I computed Poisson's ratio and transverse speed of sound for 7 crystals that contain hafnium with MACE-MPA-0, using MACE. The results are in the table. The mean atomic mass is not a calculated result. It follows from the formula.

```json
[
  {"crystal": "HfPtGe (half-Heusler)", "Poisson's ratio": 0.3551, "transverse speed of sound (km/s)": 2.038, "mean atomic mass (u)": 149},
  {"crystal": "Hf2TeS3 (Ima2)", "Poisson's ratio": 0.2461, "transverse speed of sound (km/s)": 1.867, "mean atomic mass (u)": 97},
  {"crystal": "HfSiO4 (I4_1/amd)", "Poisson's ratio": 0.2925, "transverse speed of sound (km/s)": 3.934, "mean atomic mass (u)": 45},
  {"crystal": "HfAl3 (Cu3Au type)", "Poisson's ratio": 0.2545, "transverse speed of sound (km/s)": 3.272, "mean atomic mass (u)": 65},
  {"crystal": "Ba2HfNbO6 (R-3m)", "Poisson's ratio": 0.2766, "transverse speed of sound (km/s)": 3.360, "mean atomic mass (u)": 64},
  {"crystal": "HfSiSn2O8 (P-1)", "Poisson's ratio": 0.2947, "transverse speed of sound (km/s)": 3.808, "mean atomic mass (u)": 48},
  {"crystal": "HfTiTaSi6 (P2)", "Poisson's ratio": 0.2454, "transverse speed of sound (km/s)": 4.078, "mean atomic mass (u)": 64}
]
```

The transverse speed of sound ranges from 1.867 km/s for Hf2TeS3 to 4.078 km/s for HfTiTaSi6. The transverse speed of sound and the mean atomic mass tend to move in opposite directions here.

Compare HfTiTaSi6 and HfSiSn2O8. The transverse speed of sound of HfTiTaSi6 is higher (4.078 km/s against 3.808 km/s), but its mean atomic mass, 64 u, is higher than that of HfSiSn2O8, 48 u. 3 crystals contain silicon. Their transverse speed of sound averages 3.940 km/s, against 2.634 km/s for the remaining ones.